**Calculated density of states near the Fermi level and distance to the site's neighbours for point defects in crystals that contain germanium**

The table lists the density of states near the Fermi level and distance to the site's neighbours of 11 point defects in crystals that contain germanium, calculated with r2SCAN in the unnamed code.

| crystal | crystal structure | defect | DOS within 0.4 eV of the Fermi level (states/eV per atom) | mean distance to neighbours (Å) |
|---|---|---|---|---|
| Si3Ge5Pb2 | I-4m2 | 4% P | 0.11 | 2.53 |
| Si9GeC4 | Cm | As-doped, cell of 28 atoms | 0.13 | 2.00 |
| Si4GeC2 | R3m | Al-doped, cell of 42 atoms | 0.18 | 2.32 |
| Pd5GeSn | P4/mmm | Mg-doped, cell of 28 atoms | 0.23 | 2.82 |
| GeSn | Imm2 | 20% As | 0.26 | 2.69 |
| Pt2SiGe | Pm | 12.5% Sb | 0.27 | 2.79 |
| NiPdSiGe | Pm | Bi-doped, cell of 32 atoms | 0.30 | 2.77 |
| Y3Ge5 | P-62c | Ca-doped, cell of 32 atoms | 0.32 | 3.15 |
| MnAlGe | P4/nmm | Sn-doped, cell of 24 atoms | 0.37 | 2.74 |
| Mo3Ge | Pm-3n | 16.7% W | 0.47 | 2.87 |
| Ti3VSi2Ge2 | Pmmm | Sn-doped, cell of 32 atoms | 0.60 | 2.84 |

- Of all the crystals listed, Sn-doped Ti3VSi2Ge2 has the highest density of states near the Fermi level (0.60 states/eV per atom) and Si3Ge5Pb2 with 4% P the lowest (0.11 states/eV per atom).
- On the whole, the distance to the site's neighbours is larger where the density of states near the Fermi level is higher.
- Sn-doped MnAlGe goes against this tendency. Its density of states near the Fermi level is higher than that of Mg-doped Pd5GeSn (0.37 states/eV per atom against 0.23 states/eV per atom), yet its distance to the site's neighbours, 2.74 Å, is smaller than the 2.82 Å of Mg-doped Pd5GeSn.
- Another case to look at is Sn-doped Ti3VSi2Ge2 compared with Ca-doped Y3Ge5. Although Sn-doped Ti3VSi2Ge2 has the higher density of states near the Fermi level of the two, at 0.60 states/eV per atom against 0.32 states/eV per atom, its distance to the site's neighbours is smaller: 2.84 Å for Sn-doped Ti3VSi2Ge2, 3.15 Å for Ca-doped Y3Ge5.